# Band gap, formation energy and volume per atom across crystals that contain sulfur

What follows is a table of 15 crystals that contain sulfur. The band gap, formation energy and volume per atom in it were calculated at the r2SCAN+D3(BJ) level with VASP 6.6.1.

\begin{tabular}{lrrrr}
\hline
crystal & structure & band gap (eV) & formation energy (eV/atom) & volume per atom (Å³) \\
\hline
GeS2 & Ibam & 2.2 & -0.4323 & 25.7 \\
SnSeS & P2/m & 1.1 & -0.5039 & 24.7 \\
Mg2SbS2 & P6\_3/mmc & 0.0 & -0.6723 & 23.9 \\
WS3 & P4/ncc & 1.1 & -0.4568 & 23.9 \\
HfSnSeS3 & C2/m & 0.2 & -1.1267 & 23.7 \\
ZrHfS4 & P1 & 1.2 & -1.8802 & 22.4 \\
Nb4TeS7 & P3m1 & 0.0 & -1.1432 & 20.4 \\
NbWSe2S2 & Pm & 0.0 & -0.9550 & 20.0 \\
W2Se3S & P2\_1/m & 1.1 & -0.7015 & 19.9 \\
TaNbW2Se3S5 & Pm & 0.0 & -0.9842 & 19.7 \\
Nb3MoSeS7 & P3m1 & 0.0 & -1.1720 & 19.4 \\
Nb2WS6 & P-6m2 & 0.0 & -1.1478 & 19.3 \\
TaNbS4 & C2/m & 0.0 & -1.2723 & 19.2 \\
TaW2MoS8 & Pmm2 & 0.0 & -1.0621 & 18.3 \\
TaMo3S8 & Imm2 & 0.0 & -1.0981 & 18.2 \\
\hline
\end{tabular}

The largest volume per atom in the table belongs to GeS2 (25.7 Å³). The smallest belongs to TaMo3S8 (18.2 Å³). There is a general tendency for the volume per atom to be larger when the band gap is larger, but it is a tendency, not a strict rule.

W2Se3S and Mg2SbS2 go against the trend. The band gap is larger for W2Se3S (1.1 eV versus 0.0 eV), but the volume per atom of W2Se3S (19.9 Å³) is smaller than that of Mg2SbS2 (23.9 Å³). If you take the 4 entries that contain tantalum, their volume per atom averages 18.9 Å³. For the others the average is 22.1 Å³.